# Computed band gap, lattice parameter a and minimum optical phonon frequency, crystals of space group R3m that contain arsenic

Calculations with PBE+D3(BJ) in SIESTA gave the band gap, lattice parameter a and minimum optical phonon frequency of the 8 crystals of space group R3m that contain arsenic in this table.

| crystal | band gap (eV) | a (Å) | min. optical phonon at Γ (cm⁻¹) |
|---|---|---|---|
| InBAsP | 0.2 | 3.7672 | 70 |
| Al2AsP | 1.4 | 3.9489 | 86 |
| GaInAsP | 0.0 | 4.1069 | 50 |
| GaInAs2 | 0.0 | 4.1974 | 47 |
| RbLuAsI | 2.0 | 4.2753 | 59 |
| In5As4P | 0.0 | 4.3075 | 31 |
| AlInSbAs | 0.2 | 4.3580 | 45 |
| AlInBiAs | 0.0 | 4.4339 | 35 |

Where the lattice parameter a is larger, the minimum optical phonon frequency tends to be lower. The tendency does not hold for Al2AsP against InBAsP. With a lattice parameter a of 3.9489 Å against 3.7672 Å, Al2AsP still has a minimum optical phonon frequency of 86 cm⁻¹, which is higher than the 70 cm⁻¹ of InBAsP. The 4 crystals that contain phosphorus have a mean lattice parameter a of 4.0326 Å, the others one of 4.3162 Å. AlInBiAs has the largest lattice parameter a in the table, 4.4339 Å. InBAsP has the smallest lattice parameter a, 3.7672 Å.

Calculated with PBE+D3(BJ), a band gap is usually smaller than the measured one.